Using SIESTA 5.4.2 at the PBE level, we calculated the formation energy, density of states near the Fermi level and Fermi velocity of 7 crystals that contain rhodium. The results are tabulated below. The mean atomic mass column is taken from the formula rather than from the calculations.

```
crystal              formation energy (eV/atom)  mean atomic mass (u)  DOS within 0.2 eV of the Fermi level (states/eV per atom)  mean Fermi velocity (×10⁵ m/s)
Rh2P (antifluorite)                     -0.7327                 78.93                                                       0.33                             8.3
Al3Rh (P4/mmm)                          -0.4879                 45.96                                                       0.39                             7.2
TaRh3 (Cu3Au type)                      -0.6074                122.42                                                       0.57                             5.1
TiAl2Rh (P4/mmm)                        -0.6354                 51.19                                                       0.74                             3.7
RhRu3 (P-6m2)                           -0.0069                101.53                                                       0.88                             5.2
Cu2Rh (I4/mmm)                           0.0672                 76.67                                                       1.06                             3.2
AlAgRhRu (F-43m)                        -0.0366                 84.71                                                       1.25                             2.8
```

At 0.0672 eV/atom, the formation energy of Cu2Rh is the highest in the set. At the other end, Rh2P has a formation energy of -0.7327 eV/atom. Crystals with a higher formation energy generally have a higher density of states near the Fermi level as well, although the trend is not without exceptions. Compare Al3Rh with TiAl2Rh: the former has the higher formation energy, at -0.4879 eV/atom against -0.6354 eV/atom, but its density of states near the Fermi level of 0.39 states/eV per atom is lower than the 0.74 states/eV per atom of TiAl2Rh.